The table below lists the Poisson's ratio, elastic constant C44 and elastic constant C11 of 9 crystals that contain sulfur, all calculated with PET-OMAD-S in UPET.

<table>
<tr><th>crystal</th><th>structure</th><th>Poisson's ratio</th><th>C44 (GPa)</th><th>C11 (GPa)</th></tr>
<tr><td>In3Te2S</td><td>P-3m1</td><td>0.347</td><td>20.44</td><td>73.4</td></tr>
<tr><td>Li2S</td><td>antifluorite</td><td>0.175</td><td>31.50</td><td>78.8</td></tr>
<tr><td>Sn2SeS3</td><td>R-3m</td><td>0.227</td><td>23.09</td><td>79.4</td></tr>
<tr><td>BeHgS2</td><td>P6_3mc</td><td>0.310</td><td>30.01</td><td>91.1</td></tr>
<tr><td>Hg2SeS</td><td>R3m</td><td>0.379</td><td>11.72</td><td>77.6</td></tr>
<tr><td>CdSO4</td><td>I-4</td><td>0.324</td><td>7.18</td><td>35.4</td></tr>
<tr><td>TiSF2</td><td>P4/mmm</td><td>0.275</td><td>34.22</td><td>232.5</td></tr>
<tr><td>GaAg2BS4</td><td>I-4</td><td>0.377</td><td>20.69</td><td>111.9</td></tr>
<tr><td>Mg5Se2S3</td><td>I-4m2</td><td>0.368</td><td>21.38</td><td>77.0</td></tr>
</table>

For elastic constant C44, the extremes are TiSF2 (34.22 GPa), with the highest value, and CdSO4 (7.18 GPa), with the lowest value. There is a general tendency for the elastic constant C44 to be higher in crystals whose elastic constant C11 is higher.

Exceptions exist. Take GaAg2BS4: its elastic constant C11, 111.9 GPa, is higher than that of Li2S, 78.8 GPa. Yet its elastic constant C44, 20.69 GPa, is lower than that of Li2S, 31.50 GPa. A similar elastic constant C11 does not guarantee a similar elastic constant C44. For Li2S the values are 78.8 GPa and 31.50 GPa, for Hg2SeS they are 77.6 GPa and 11.72 GPa.